We calculate change in volume per atom and maximum gap near the Fermi level for 7 point defects in crystals that contain carbon with GFN1-xTB, using tblite, and list them below.

```json
[
  {"crystal": "SiC", "crystal structure": "R-3m", "defect": "12.5% Ga", "change in volume (%)": 2.316, "max. gap near the Fermi level (eV)": 0.37},
  {"crystal": "Si7SnC8", "crystal structure": "R3m", "defect": "14.3% Ga", "change in volume (%)": 2.389, "max. gap near the Fermi level (eV)": 1.29},
  {"crystal": "SiC3", "crystal structure": "R3m", "defect": "P-doped, −0.75% biaxial strain in the (0001) plane, cell of 28 atoms", "change in volume (%)": 2.510, "max. gap near the Fermi level (eV)": 1.33},
  {"crystal": "GeC", "crystal structure": "P6_3mc", "defect": "6.25% N, −2% biaxial strain in the (0001) plane", "change in volume (%)": 1.386, "max. gap near the Fermi level (eV)": 1.41},
  {"crystal": "Si4SnC5", "crystal structure": "R3m", "defect": "Ge-doped, cell of 30 atoms", "change in volume (%)": 0.584, "max. gap near the Fermi level (eV)": 1.91},
  {"crystal": "Si5SnC6", "crystal structure": "Cm", "defect": "Ge-doped, cell of 36 atoms", "change in volume (%)": 0.385, "max. gap near the Fermi level (eV)": 2.59},
  {"crystal": "C", "crystal structure": "I4_1/amd", "defect": "N-doped, −1% biaxial strain in the (001) plane, cell of 32 atoms", "change in volume (%)": 0.603, "max. gap near the Fermi level (eV)": 5.57}
]
```

Crystals with a larger maximum gap near the Fermi level tend to have a smaller change in volume per atom. Compare P-doped SiC3 with SiC with 12.5% Ga: the maximum gap near the Fermi level of P-doped SiC3 is larger at 1.33 eV (against 0.37 eV), but its change in volume per atom of 2.510 % is larger than the 2.316 % of SiC with 12.5% Ga. The maximum gap near the Fermi level is largest for N-doped C, at 5.57 eV, and smallest for SiC with 12.5% Ga, at 0.37 eV.